Below you'll find gap between filled and empty levels and maximum atomic spin moment of 15 phosphorus-doped crystals that contain oxygen, as calculated with r2SCAN in GPAW.

```
crystal    crystal structure                     defect  gap between filled and empty levels (eV)  max. spin moment of an atom (μB)
Ge3SnO8                 Cmmm  P-doped, cell of 24 atoms                                     0.000                             0.190
ZnO              zinc blende  P-doped, cell of 32 atoms                                     0.000                             0.192
AlCuO2              P6_3/mmc  P-doped, cell of 32 atoms                                     0.000                             0.236
NaO                    P-62m  P-doped, cell of 36 atoms                                     0.000                             0.239
ZrO2                P4_2/nmc  P-doped, cell of 24 atoms                                     0.768                             0.241
AlInO3              P6_3/mmc  P-doped, cell of 30 atoms                                     0.000                             0.245
HfGeO4                I4_1/a  P-doped, cell of 24 atoms                                     1.111                             0.258
SrCaO2                  R-3m  P-doped, cell of 28 atoms                                     0.501                             0.279
Ti2N2O                Cmc2_1  P-doped, cell of 30 atoms                                     0.908                             0.280
Zr2HfTiO8               Cmmm  P-doped, cell of 24 atoms                                     0.849                             0.282
Al2O3                    R-3  P-doped, cell of 40 atoms                                     1.405                             0.294
ZrHfTi2O8                 Pm  P-doped, cell of 24 atoms                                     1.263                             0.299
Al2SiO5                 Pnma  P-doped, cell of 32 atoms                                     1.001                             0.317
SiO2                    C2/c  P-doped, cell of 24 atoms                                     1.573                             0.341
SiGeSn2O8               Immm  P-doped, cell of 24 atoms                                     0.765                             0.359
```

The maximum atomic spin moment of P-doped NaO (0.239 μB) is close to that of P-doped ZrO2 (0.241 μB). Their gap between filled and empty levels, however, is 0.000 eV and 0.768 eV respectively. There is a tendency for maximum atomic spin moment and gap between filled and empty levels to rise together: where the maximum atomic spin moment is larger, the gap between filled and empty levels is usually larger too. P-doped SiGeSn2O8 goes against this: its maximum atomic spin moment is larger than that of P-doped HfGeO4 (0.359 μB against 0.258 μB), yet its gap between filled and empty levels is smaller, 0.765 eV against 1.111 eV.